### Band gap, density, effective electron mass and mean nearest-neighbour distance of crystals of three elements

For 10 crystals of three elements, the band gap, density, effective electron mass and mean nearest-neighbour distance were calculated with PBE+U in SIESTA and are given in the table.

```
crystal                    band gap (eV)  density (g/cm³)  electron mass (mₑ)  mean nearest-neighbour distance (Å)
GeCO4 (F-43m)                       2.46             2.62                 0.5                               1.4459
SiGeO4 (F-43m)                      3.61             2.31                 0.5                               1.6485
TiGe2O6 (C2)                        3.71             3.47                 1.1                               1.7904
CuScO2 (R-3m)                       2.59             4.45                 0.7                               1.9324
MgTiO3 (R3c)                        3.46             3.74                 1.8                               1.9385
TaSbO5 (C2/m)                       1.12             6.29                 0.4                               1.9526
YCuO2 (R-3m)                        2.69             4.85                 0.7                               1.9666
ZrGeO4 (I-4m2)                      2.48             4.82                 0.6                               1.9746
Nb2Pb3O8 (C2)                       2.92             7.05                 1.0                               2.0090
MgTiO3 (cubic perovskite)           1.51             3.46                 0.3                               2.0912
```

An effective electron mass of 1.8 mₑ is calculated for MgTiO3 (R3c), the largest value in the table. The smallest, 0.3 mₑ, belongs to MgTiO3 (cubic perovskite). Crystals with a larger band gap tend to have a larger effective electron mass as well. An exception is SiGeO4: its band gap is larger than that of CuScO2 (3.61 eV against 2.59 eV), yet its effective electron mass is smaller (0.5 mₑ against 0.7 mₑ). A mean effective electron mass of 1.1 mₑ is found for the 3 crystals that contain titanium, compared with 0.6 mₑ for the rest.